This table gives calculated surface energy and mean nearest-neighbour distance for 10 films that contain phosphorus. The calculations used PET-OMAD-S and were run in UPET.

\begin{tabular}{lrrrr}
\hline
crystal & crystal structure & film & surface energy (J/m²) & mean nearest-neighbour distance (Å) \\
\hline
BaGaCuP2(100) & I-4m2 & 5.9 Å & 0.830 & 2.481 \\
BaIr2P2(101) & I4/mmm & 11.3 Å & 1.062 & 2.516 \\
Al2Ga2InP5(100) & I-4m2 & 3.9 Å & 0.733 & 2.315 \\
AlIn4AsP4(11-20) & R3m & 6.2 Å & 0.712 & 2.480 \\
AlSiP3(001) & Pnma & 9.1 Å & 0.771 & 2.240 \\
WP2(010) & Cmc2\_1 & 22.3 Å & 1.456 & 2.273 \\
Nb2AsP(100) & Pmm2 & 11.8 Å & 2.381 & 2.513 \\
GaAlP2(001) & Pmmn & 7.2 Å & 0.709 & 2.410 \\
AlPO4(100) & I-4 & 10.1 Å & 1.039 & 1.581 \\
InP(110) & zinc blende & 10.4 Å & 0.695 & 2.527 \\
\hline
\end{tabular}

There is no obvious link between the surface energy and the mean nearest-neighbour distance here.